# Computed net spin moment per atom and density for a set of crystals that contain oxygen

The table below lists the net spin moment per atom and density of 16 crystals that contain oxygen. All values were calculated with PBEsol in the unnamed code.

```
crystal	structure	net moment per atom (μB)	density (g/cm³)
LaYCo2O6	P-3m1	0.44	5.735
Nd2AlFeO6	Fm-3m	0.75	7.522
Ti2VWO8	Cm	0.19	5.263
FeSO4	Cmcm	0.67	3.784
NbVO4	P-4m2	0.33	5.865
V6O7F5	Amm2	0.61	4.512
La2Co2Se2O3	I4/mmm	0.63	6.927
CoAs2O6	P-31m	0.33	5.727
ZrTiV2O8	Cm	0.17	4.169
Fe4TeSeO12	Cmmm	0.32	6.033
TiVO4	P2_12_12_1	0.17	4.388
Ru2SnPb3O9	P4/mmm	0.25	9.511
Eu3In2O5F2	I4/mmm	1.73	7.243
LiVFeO4	Cmcm	0.57	4.020
Ba2Mn2As2O	P6_3/mmc	1.37	5.665
SrMnWO6	P312	0.33	5.932
```

The density does not follow the net spin moment per atom in any clear way for the crystals listed here. When the mean net spin moment per atom is taken separately, 0.18 μB is obtained for the 3 crystals that contain titanium and 0.64 μB for the others.